## Computed elastic constant C44 and Drude plasma energy across crystals of two elements

The table below lists the elastic constant C44 and Drude plasma energy of 7 crystals of two elements, all calculated with PBEsol in VASP 6.6.1.

```
crystal	C44 (GPa)	Drude plasma energy (eV)
CrC (WC type)	315.56	4.073
TiIr3 (I4/mmm)	227.80	5.104
MoSi2 (I4/mmm)	205.56	2.422
OsO2 (rutile)	103.17	3.401
CuAg (WC type)	39.39	8.604
YAu (CsCl type)	37.60	5.397
NaGe3 (Cu3Au type)	20.47	9.636
```

The highest elastic constant C44 in this set belongs to CrC (315.56 GPa). The lowest belongs to NaGe3 (20.47 GPa). Looking at elastic constant C44 and Drude plasma energy side by side, most crystals with a higher elastic constant C44 show a lower Drude plasma energy. The trend does not hold for CrC and MoSi2. CrC has a higher elastic constant C44 than MoSi2 (315.56 GPa and 205.56 GPa). Its Drude plasma energy of 4.073 eV is still higher than the 2.422 eV of MoSi2. TiIr3 likewise does not follow the tendency when set against OsO2. With 227.80 GPa, its elastic constant C44 is higher than the 103.17 GPa of OsO2, while its Drude plasma energy is higher, at 5.104 eV compared with 3.401 eV.